### Table of mean nearest-neighbour distance, band gap and minimum optical phonon frequency for crystals of space group R3m that contain sulfur

This table gives calculated values of the mean nearest-neighbour distance, band gap and minimum optical phonon frequency for 10 crystals of space group R3m that contain sulfur, obtained with r2SCAN in the unnamed code.

```
crystal      mean nearest-neighbour distance (Å)  band gap (eV)  min. optical phonon at Γ (cm⁻¹)
CuGeAsS                                     2.28           0.00                               66
LiCSN                                       1.48           4.77                               97
MgZn3SeS3                                   2.37           2.62                               85
CrAgS2                                      2.41           1.25                               31
Hg5Te2S3                                    2.61           0.00                               12
Cd3Hg2Se2S3                                 2.57           0.20                               16
Zn5Cd2Te6S                                  2.62           0.67                               20
Zn5Te2S3                                    2.39           0.76                               34
CdHgTeS                                     2.62           0.00                               21
ScAgS2                                      2.51           1.54                               38
```

Sorted by band gap, the crystals fall roughly into the same order by minimum optical phonon frequency. A larger band gap usually comes with a higher minimum optical phonon frequency. Compare CrAgS2 (band gap 1.25 eV, minimum optical phonon frequency 31 cm⁻¹) with CuGeAsS (band gap 0.00 eV, minimum optical phonon frequency 66 cm⁻¹). The band gap is larger for CrAgS2, but the minimum optical phonon frequency is lower, contrary to the tendency. Of the crystals in the table, 3 contain mercury. Their mean band gap is 0.07 eV, against 1.66 eV for the remaining crystals.